### Volume per atom and transverse speed of sound across crystals that contain bismuth

The volume per atom and transverse speed of sound of 9 crystals that contain bismuth were calculated with PBEsol in the unnamed code and are gathered in the table that follows.

<table>
<tr><th>crystal</th><th>structure</th><th>volume per atom (Å³)</th><th>transverse speed of sound (km/s)</th></tr>
<tr><td>Li4TaNb2BiO12</td><td>R3</td><td>10.7</td><td>3.557</td></tr>
<tr><td>MgBiSbO6</td><td>P4_2nm</td><td>12.1</td><td>3.301</td></tr>
<tr><td>AlGa3Bi2As2</td><td>Cmm2</td><td>27.0</td><td>2.145</td></tr>
<tr><td>CaCuBi</td><td>Pnma</td><td>23.0</td><td>2.024</td></tr>
<tr><td>Pb2BiSb3S6O6</td><td>P1</td><td>19.1</td><td>1.970</td></tr>
<tr><td>LiBiPCl</td><td>Pmn2_1</td><td>22.9</td><td>1.916</td></tr>
<tr><td>LaBi</td><td>rock salt</td><td>35.2</td><td>1.857</td></tr>
<tr><td>La4Pt4Bi3Sb</td><td>P-43m</td><td>26.7</td><td>1.818</td></tr>
<tr><td>Bi3Sb</td><td>Pm</td><td>33.5</td><td>1.365</td></tr>
</table>

The volume per atom ranges from 10.7 Å³ for Li4TaNb2BiO12 to 35.2 Å³ for LaBi. As a rule, though with exceptions, a crystal whose transverse speed of sound is higher has a smaller volume per atom. Not every pair follows it, however. For AlGa3Bi2As2 the transverse speed of sound is 2.145 km/s and for LiBiPCl it is 1.916 km/s, so AlGa3Bi2As2 has the higher transverse speed of sound, but its volume per atom of 27.0 Å³ is larger than the 22.9 Å³ found for LiBiPCl. Separating out the 3 crystals that contain oxygen gives a mean volume per atom of 14.0 Å³ for that group and 28.1 Å³ for the remainder.